# Films with (010) faces and their electron affinity, band gap and ionisation energy

For 18 films with (010) faces, we compute the electron affinity, band gap and ionisation energy with PBE, using CP2K 2026.2, and collect the results in the table below. We first relax all structures with PBEsol and then carry out the calculations on them.

```json
[
  {"crystal": "SiGe3Sn2(010)", "crystal structure": "Cm", "film": "6.3 Å, H-capped", "electron affinity (eV)": 3.1, "band gap (eV)": 1.255, "ionisation energy (eV)": 4.379},
  {"crystal": "SiGe5(010)", "crystal structure": "Imm2", "film": "18.0 Å, H-capped", "electron affinity (eV)": 3.8, "band gap (eV)": 0.590, "ionisation energy (eV)": 4.385},
  {"crystal": "Ga5SbAs4(010)", "crystal structure": "Imm2", "film": "10.2 Å", "electron affinity (eV)": 4.2, "band gap (eV)": 0.344, "ionisation energy (eV)": 4.526},
  {"crystal": "PdPtSe4(010)", "crystal structure": "P2_1/c", "film": "8.9 Å", "electron affinity (eV)": 4.4, "band gap (eV)": 0.258, "ionisation energy (eV)": 4.694},
  {"crystal": "ScAlIn2N4(010)", "crystal structure": "–", "film": "8 Å, N at the surface", "electron affinity (eV)": 3.6, "band gap (eV)": 1.223, "ionisation energy (eV)": 4.860},
  {"crystal": "KHS(010)", "crystal structure": "P2_1/m", "film": "9.7 Å", "electron affinity (eV)": 1.8, "band gap (eV)": 3.128, "ionisation energy (eV)": 4.884},
  {"crystal": "CaC2(010)", "crystal structure": "C2/c", "film": "6.1 Å", "electron affinity (eV)": 3.1, "band gap (eV)": 1.804, "ionisation energy (eV)": 4.924},
  {"crystal": "AlGaIn3As5(010)", "crystal structure": "Cm", "film": "8.4 Å", "electron affinity (eV)": 3.9, "band gap (eV)": 1.050, "ionisation energy (eV)": 4.992},
  {"crystal": "In6AsP5(010)", "crystal structure": "Cm", "film": "6.3 Å", "electron affinity (eV)": 4.7, "band gap (eV)": 0.507, "ionisation energy (eV)": 5.200},
  {"crystal": "Ga2AsN(010)", "crystal structure": "Cm", "film": "10.7 Å", "electron affinity (eV)": 3.9, "band gap (eV)": 1.330, "ionisation energy (eV)": 5.245},
  {"crystal": "Al3As2P(010)", "crystal structure": "Cc", "film": "6.0 Å", "electron affinity (eV)": 5.3, "band gap (eV)": 0.181, "ionisation energy (eV)": 5.439},
  {"crystal": "MgZnCdO3(010)", "crystal structure": "Cm", "film": "5.0 Å", "electron affinity (eV)": 4.0, "band gap (eV)": 1.492, "ionisation energy (eV)": 5.468},
  {"crystal": "Hg2SeS(010)", "crystal structure": "Cm", "film": "6.4 Å", "electron affinity (eV)": 4.4, "band gap (eV)": 1.231, "ionisation energy (eV)": 5.596},
  {"crystal": "ScTaO4(010)", "crystal structure": "P2/c", "film": "11.4 Å", "electron affinity (eV)": 3.0, "band gap (eV)": 4.042, "ionisation energy (eV)": 7.008},
  {"crystal": "ZrHfO4(010)", "crystal structure": "Pc", "film": "15.7 Å", "electron affinity (eV)": 3.6, "band gap (eV)": 3.798, "ionisation energy (eV)": 7.437},
  {"crystal": "TaAlO4(010)", "crystal structure": "Pbcn", "film": "5.6 Å", "electron affinity (eV)": 3.0, "band gap (eV)": 4.499, "ionisation energy (eV)": 7.494},
  {"crystal": "HfTiO4(010)", "crystal structure": "P2_1/m", "film": "3.8 Å", "electron affinity (eV)": 3.4, "band gap (eV)": 4.163, "ionisation energy (eV)": 7.583},
  {"crystal": "SiO2(010)", "crystal structure": "Pna2_1", "film": "7.1 Å", "electron affinity (eV)": 3.8, "band gap (eV)": 4.280, "ionisation energy (eV)": 8.060}
]
```

As a rule, the table shows a smaller electron affinity for crystals whose band gap is larger. SiO2(010) does not follow this trend. Its band gap is larger than that of SiGe3Sn2(010) (4.280 eV against 1.255 eV), but its electron affinity is larger (3.8 eV against 3.1 eV). Likewise, MgZnCdO3(010) does not follow the tendency when we compare it with ScAlIn2N4(010). Its band gap is larger, 1.492 eV against 1.223 eV, but its electron affinity is larger, 4.0 eV against 3.6 eV. Al3As2P(010) has the largest electron affinity in the table (5.3 eV), and KHS(010) has the smallest electron affinity (1.8 eV).